### Formation energy and volume per atom of crystals that contain silicon

The following table collects formation energy and volume per atom for 9 crystals that contain silicon. These are calculated values, obtained with PBEsol using VASP 6.6.1. Unlike the other columns, the mean atomic mass does not come from the calculations but from the formula of each crystal.

```
crystal      structure  formation energy (eV/atom)  mean atomic mass (u)  volume per atom (Å³)
Y2HfSiO7            Cm                      -3.447                    45                14.359
Y3SiF5           P-62m                      -3.015                    43                17.137
BaSrSi2N4       Cmc2_1                      -1.296                    42                14.432
ZrHfTi6Si8        Cmmm                      -0.592                    49                14.922
Co2SiGe         Pmn2_1                      -0.442                    55                11.961
Ta3PtSi4            Pm                      -0.383                   106                15.089
HgPt10Si2Pb       Pmmm                      -0.346                   172                16.003
Ta3Si            Pm-3n                      -0.303                   143                16.332
Si5Ge6Sn            Pm                       0.043                    58                22.321
```

The formation energy ranges from -3.447 eV/atom for Y2HfSiO7 to 0.043 eV/atom for Si5Ge6Sn. There is a tendency in the table for the formation energy to be higher where the mean atomic mass is higher. Y2HfSiO7 and BaSrSi2N4 are one example that goes against this tendency. Y2HfSiO7 has the higher mean atomic mass (45 u against 42 u), but its formation energy is lower: -3.447 eV/atom against -1.296 eV/atom.